# Calculated distance to the site's neighbours, change in volume per atom and gap between filled and empty levels of cerium-doped crystals

Each of the 7 cerium-doped crystals in the table was calculated with PBE in VASP, and the columns give the resulting distance to the site's neighbours, change in volume per atom and gap between filled and empty levels.

```
crystal     crystal structure                      defect  mean distance to neighbours (Å)  change in volume (%)  gap between filled and empty levels (eV)
Si2GeSn3N8                 Pm  Ce-doped, cell of 28 atoms                             2.23                 1.119                                      1.08
Si3Ge3N8                  P-6  Ce-doped, cell of 28 atoms                             2.14                 6.645                                      1.32
LaAgO2                   R-3m  Ce-doped, cell of 28 atoms                             2.39                -0.672                                      0.00
AlGaO3                    R32  Ce-doped, cell of 40 atoms                             2.33                 4.814                                      0.00
Si2GeN4                    Pm  Ce-doped, cell of 28 atoms                             2.12                 6.780                                      1.39
Si5GeN8                   I-4  Ce-doped, cell of 28 atoms                             2.21                 6.216                                      1.09
Al2O3                    C2/m  Ce-doped, cell of 30 atoms                             2.19                 7.215                                      0.08
```

For the 4 crystals that contain germanium, the mean gap between filled and empty levels comes to 1.22 eV. The remaining crystals average 0.03 eV. Where the distance to the site's neighbours is larger, the gap between filled and empty levels is usually smaller. The tendency does not hold for Ce-doped Si2GeSn3N8 and Ce-doped Al2O3. With 2.23 Å against 2.19 Å, Ce-doped Si2GeSn3N8 leads in distance to the site's neighbours, while its gap between filled and empty levels of 1.08 eV is larger than the 0.08 eV of Ce-doped Al2O3.